### Current results on minimum direct gap, maximum zone-centre phonon frequency without LO shift and formation energy for crystals that contain tin

In this round I calculated minimum direct gap, maximum zone-centre phonon frequency without LO shift and formation energy for 11 crystals that contain tin using VASP with PBE, and I list the values here. Calculations of this kind do not show whether all of these crystals can be made, and some of them exist only on paper.

| crystal | structure | minimum direct gap (eV) | max. phonon at Γ, no LO shift (cm⁻¹) | formation energy (eV/atom) |
|---|---|---|---|---|
| BaSnF6 | R-3 | 5.533 | 558.13 | -3.078 |
| BaSrHfSnO6 | I-4 | 3.772 | 753.29 | -2.814 |
| BaZr2SnO6 | Amm2 | 3.458 | 686.14 | -2.867 |
| Si2SnCO8 | C2 | 2.925 | 1139.91 | -1.901 |
| CaSnBi2O6 | R-3 | 2.743 | 589.48 | -1.715 |
| ZrSnPb2O6 | P4mm | 2.517 | 690.02 | -1.947 |
| SrSnO2 | R3m | 2.440 | 476.49 | -1.895 |
| ZnSnTeSe | P3m1 | 1.106 | 177.80 | -0.328 |
| CaHgSnSe3 | P-6 | 1.085 | 238.55 | -0.590 |
| GeSn3O8 | Cmmm | 0.583 | 727.47 | -1.609 |
| Si7Sn | P-43m | 0.208 | 470.46 | 0.080 |

Broadly, a crystal with a higher formation energy has a smaller minimum direct gap in these results. The trend does not hold for ZnSnTeSe and GeSn3O8. Although the formation energy of ZnSnTeSe is higher (-0.328 eV/atom compared with -1.609 eV/atom), its minimum direct gap of 1.106 eV is larger than the 0.583 eV of GeSn3O8.